Computed volume per atom and density for crystals of two elements

The entries in the table are the volume per atom and density of 8 crystals of two elements, computed with SCAN in VASP. The mean atomic mass in the table is not a result of the calculations but follows directly from the chemical formula.

| crystal | mean atomic mass (u) | volume per atom (Å³) | density (g/cm³) |
|---|---|---|---|
| SrBr2 (rutile) | 82 | 39.00 | 3.5 |
| IrSb3 (Im-3) | 139 | 24.78 | 9.3 |
| Nb3Sn (Cu3Au type) | 99 | 18.80 | 8.8 |
| HgO (zinc blende) | 108 | 17.80 | 10.1 |
| Al3Cu2 (P-3m1) | 42 | 14.27 | 4.8 |
| VCr (CsCl type) | 51 | 11.98 | 7.1 |
| Cr3Si (Pm-3n) | 46 | 11.07 | 6.9 |
| SrB6 (Pm-3m) | 22 | 10.44 | 3.5 |

There is a general tendency in the table for the mean atomic mass to be higher when the density is higher. Cr3Si and SrBr2 go against this trend. Cr3Si has the higher density of the two (6.9 g/cm³ against 3.5 g/cm³), yet its mean atomic mass, 46 u, is lower than that of SrBr2, 82 u. The volume per atom of SrBr2 is 39.00 Å³, while that of Cr3Si is 11.07 Å³. This difference is why SrBr2 ends up less dense than Cr3Si, despite its heavier atoms, since density is the mean atomic mass divided by the volume per atom.